## Comparing densities of states near the Fermi level in crystals that contain silver

We calculated the densities of states near the Fermi level of 12 crystals that contain silver with WC, using GPAW. The results are shown in the table below. These calculations did not relax the structures themselves. The structures had already been relaxed with r2SCAN. Unlike the other columns, the mean atomic mass needs no calculation of this kind. We can work it out from the formula alone.

| crystal | structure | DOS within 0.2 eV of the Fermi level (states/eV per atom) | mean atomic mass (u) |
|---|---|---|---|
| TaAg | P4/nmm | 0.82 | 144.41 |
| CuAgSnBi | P3m1 | 0.39 | 124.78 |
| In2Ag2Au3Si3 | Pm | 0.34 | 112.05 |
| AgPd2Sn | P4/mmm | 0.46 | 109.86 |
| VAg8 | I4/mmm | 0.70 | 101.54 |
| In2CuAg | Pmm2 | 0.31 | 100.26 |
| NiAg2Sn | P4/nmm | 0.45 | 98.29 |
| InCu3Ag2Sn2 | Pm | 0.34 | 94.83 |
| NiCu2Ag3Sn2 | R3m | 0.34 | 93.35 |
| ScAgSn | half-Heusler | 0.15 | 90.51 |
| AlAg | P2/m | 0.33 | 67.43 |
| AgGaS2 | Pmn2_1 | 0.03 | 60.43 |

Among these crystals, the density of states near the Fermi level is highest for TaAg, where it reaches 0.82 states/eV per atom. It is lowest for AgGaS2, at 0.03 states/eV per atom. There is a tendency in the table: where the density of states near the Fermi level is higher, the mean atomic mass is usually higher as well. It is a tendency, not a strict law, so some crystals may not follow it. We can see an exception when we compare VAg8 with CuAgSnBi. VAg8 has the higher density of states near the Fermi level (0.70 states/eV per atom against 0.39 states/eV per atom), and yet its mean atomic mass of 101.54 u is lower than the 124.78 u of CuAgSnBi.